Values of bulk modulus, elastic constant C33, elastic constant C13 and Young's modulus in crystals of space group P3m1

Below are 13 crystals of space group P3m1 with their bulk modulus, elastic constant C33, elastic constant C13 and Young's modulus, each calculated with PBEsol using VASP 6.6.1.

| crystal | bulk modulus (GPa) | C33 (GPa) | C13 (GPa) | Young's modulus (GPa) |
|---|---|---|---|---|
| MgZnAsI | 28 | 38.53 | 10.97 | 24.1 |
| MgZnCd2Te4 | 41 | 74.72 | 27.64 | 38.4 |
| In3Sb2P | 48 | 90.56 | 28.53 | 57.5 |
| Al2InSb2As | 54 | 102.87 | 29.82 | 71.1 |
| Zn3Te2S | 56 | 106.34 | 33.57 | 66.5 |
| GaIn2As3 | 59 | 115.19 | 33.03 | 76.4 |
| Cd3Hg3SeS5 | 59 | 91.68 | 42.80 | 43.7 |
| Cd4SeS3 | 59 | 91.91 | 42.90 | 46.2 |
| Al4As3P | 76 | 152.64 | 38.55 | 100.7 |
| Ga2BP3 | 100 | 239.67 | 48.30 | 160.9 |
| CuAg | 135 | 212.96 | 91.78 | 109.9 |
| In2NiCu2Au | 137 | 237.29 | 80.10 | 110.6 |
| FeCoNi | 198 | 393.36 | 113.35 | 167.1 |

Crystals with a higher bulk modulus tend to have a higher elastic constant C13 as well, though not in every case. Compared with Cd4SeS3, Al4As3P has a higher bulk modulus (76 GPa against 59 GPa) and still an elastic constant C13 that is lower (38.55 GPa against 42.90 GPa). Of all entries, FeCoNi has the highest bulk modulus (198 GPa) and MgZnAsI the lowest bulk modulus (28 GPa).